Below are PBEsol values of mean nearest-neighbour distance and density for 12 crystals of space group P2_1/m, obtained with GPAW 26.7.0.

```
crystal     mean nearest-neighbour distance (Å)  density (g/cm³)
Al6S7                                     2.393              2.8
SiGe                                      2.378              3.9
CoPt3Si4                                  2.361             11.2
HfTaSiGe                                  2.566             11.6
CuPd2Sn                                   2.656             10.8
CsLuSeS                                   2.899              6.1
Si5Ge                                     2.360              2.9
SnPbTeS                                   2.940              7.2
CoRuB2                                    2.067              8.8
HfTiSiGe                                  2.557              8.4
Al6Te7                                    2.736              5.3
Na3MnAsCO7                                1.756              3.3
```

Here the density does not follow the mean nearest-neighbour distance in any evident way.